**Manganese-doped crystals that contain oxygen compared by gap between filled and empty levels, substitution energy and maximum atomic spin moment**

We calculated the gap between filled and empty levels, substitution energy and maximum atomic spin moment of 9 manganese-doped crystals that contain oxygen. The method was r2SCAN, and the runs were done in the unnamed code.

| crystal | crystal structure | defect | gap between filled and empty levels (eV) | substitution energy (eV) | max. spin moment of an atom (μB) |
|---|---|---|---|---|---|
| NiO | R-3m | Mn-doped, cell of 28 atoms | 1.550 | −1.5 | 4.229 |
| ZnSb2O4 | P4_2/mbc | Mn-doped, cell of 28 atoms | 0.997 | −0.7 | 4.145 |
| LaYCuAuO4 | P-6m2 | Mn-doped, cell of 48 atoms | 0.585 | −0.5 | 3.293 |
| MgZn3O4 | Cm | Mn-doped, −2.4% biaxial strain in the (11-20) plane, cell of 32 atoms | 0.450 | −0.4 | 3.931 |
| In2Si2O7 | C2/m | Mn-doped, cell of 33 atoms | 1.256 | 0.1 | 3.512 |
| ThTi2O6 | C2/c | Mn-doped, cell of 36 atoms | 2.905 | 3.9 | 2.470 |
| Si2N2O | Cmc2_1 | Mn-doped, cell of 40 atoms | 0.941 | 4.2 | 2.459 |
| PbTiO3 | P4mm | Mn-doped, cell of 40 atoms | 1.562 | 4.5 | 2.457 |
| ZrO2 | P2_1/c | Mn-doped, cell of 24 atoms | 2.287 | 6.2 | 2.651 |

- Mn-doped ZrO2 has the highest substitution energy here, 6.2 eV. Mn-doped NiO has the lowest, −1.5 eV.
- The substitution energy and the maximum atomic spin moment tend to go opposite ways. A higher substitution energy usually comes with a smaller maximum atomic spin moment. There can be exceptions.
- Mn-doped ZrO2 and Mn-doped Si2N2O break the pattern. The substitution energy of Mn-doped ZrO2 is higher: 6.2 eV against 4.2 eV. But its maximum atomic spin moment is larger: 2.651 μB against 2.459 μB.